# The band gaps of crystals that contain oxygen from calculation

We calculated the band gaps of 11 crystals that contain oxygen with PBEsol, using GPAW 26.7.0, and collected the results in the table below. Structural relaxation had been performed beforehand with HSE06. Values of the mean atomic mass were taken from the formula of each crystal rather than from the calculations.

```
crystal,structure,band gap (eV),mean atomic mass (u)
VAuO3,R-3,0.4,59.2
Li2O,antifluorite,5.4,10.0
GaHO2,Pnma,3.5,25.7
ZnO,wurtzite,0.7,40.7
TiO2,rutile,1.8,26.6
Be4SO3,Imma,4.2,14.5
GaBiSO6,P312,2.4,45.2
CaTiO3,I4/mcm,2.2,27.2
SnO2,I-42d,2.7,50.2
GaWBiO6,P312,1.5,62.1
BeO,P4_2/mnm,7.2,12.5
```

The data showed a general tendency for the mean atomic mass to be lower where the band gap was larger. Against this tendency, the band gap of SnO2 (2.7 eV) exceeded that of TiO2 (1.8 eV), while the mean atomic mass of SnO2, at 50.2 u, was higher than that of TiO2, at 26.6 u.